**Formation energies of crystals of four elements, a worked exercise**

The formation energies of 14 crystals of four elements appear in the table that follows. They come from calculations with PBEsol, carried out in Quantum ESPRESSO 7.5. The mean atomic mass is not a result of the calculations. It follows directly from the chemical formula.

```
crystal      structure  formation energy (eV/atom)  mean atomic mass (u)
NaVNiO4           Cmcm                     -1.8164                    28
K2NbSbO6        P4/mmm                     -2.0981                    39
Ti2TaNbO8         Pnc2                     -2.9039                    41
Rb3TaNb2O9          Cm                     -2.5855                    51
Sr2FeMoS6        Fm-3m                     -0.9604                    52
ScInCd3O6          R3m                     -1.6765                    54
Ba2La2CdO6      I4/mmm                     -2.4514                    69
MnFeNi5Pt       P4/mmm                     -0.1477                    75
Al2In4Sb3N3       P3m1                      0.1487                    77
Ni2PtRu3Si3       Amm2                     -0.5439                    78
ZrHf2CN2          C2/m                     -1.6877                    81
In2NiCu2Au        P3m1                     -0.0636                   102
LiGa3Tl3Bi        P4mm                     -0.0444                   130
InCuPtPb         F-43m                      0.0585                   145
```

Crystals with a higher formation energy tend, on the whole, to have a higher mean atomic mass as well. Compare NaVNiO4 with Rb3TaNb2O9. The formation energy of NaVNiO4 is higher (-1.8164 eV/atom against -2.5855 eV/atom), while its mean atomic mass is lower (28 u against 51 u). Taking the 6 crystals that contain oxygen on their own, we find a mean formation energy of -2.2553 eV/atom. For the remainder the mean is -0.4051 eV/atom. Of all the crystals listed, Al2In4Sb3N3 has the highest formation energy (0.1487 eV/atom) and Ti2TaNbO8 the lowest (-2.9039 eV/atom).